**A comparison of volume per atom and maximum atomic spin moment across crystals of space group P-4m2**

The following table lists 14 crystals of space group P-4m2 together with their volume per atom and maximum atomic spin moment, values that were obtained from PBEsol calculations carried out in VASP.

| crystal | volume per atom (Å³) | max. spin moment of an atom (μB) |
|---|---|---|
| Ti3NbO8 | 9.851 | 0.24 |
| TiWO4 | 9.698 | 0.40 |
| TiNbO4 | 10.052 | 0.47 |
| TiTaO4 | 10.063 | 0.67 |
| TiAl3Co3W | 12.887 | 0.78 |
| Hf2TiVO8 | 10.094 | 1.03 |
| Mn3Co3Si2 | 10.796 | 2.23 |
| FeCo3Cu3W | 11.339 | 2.79 |
| Fe3Ni3Pt2 | 12.062 | 2.80 |
| MnFeCo2Ni4 | 10.640 | 2.88 |
| Fe3Co2Pd7 | 13.280 | 3.10 |
| MnCoCu3Pd3 | 12.862 | 3.82 |
| Mn2NiCuBiSb | 17.935 | 3.87 |
| MgMnTe2 | 31.827 | 4.25 |

As a rough tendency, rather than a strict rule, the volume per atom is larger for those crystals whose maximum atomic spin moment is larger. The comparison between MnFeCo2Ni4 and TiAl3Co3W does not fit this picture. The maximum atomic spin moment of MnFeCo2Ni4 is 2.88 μB, larger than the 0.78 μB of TiAl3Co3W, but the volume per atom of MnFeCo2Ni4 is smaller, at 10.640 Å³ compared with 12.887 Å³.

Averaging the maximum atomic spin moment separately gives 0.60 μB for the 6 crystals that contain titanium and 3.22 μB for the rest of the table. The largest maximum atomic spin moment in the table is found for MgMnTe2, namely 4.25 μB, and the smallest for Ti3NbO8, namely 0.24 μB.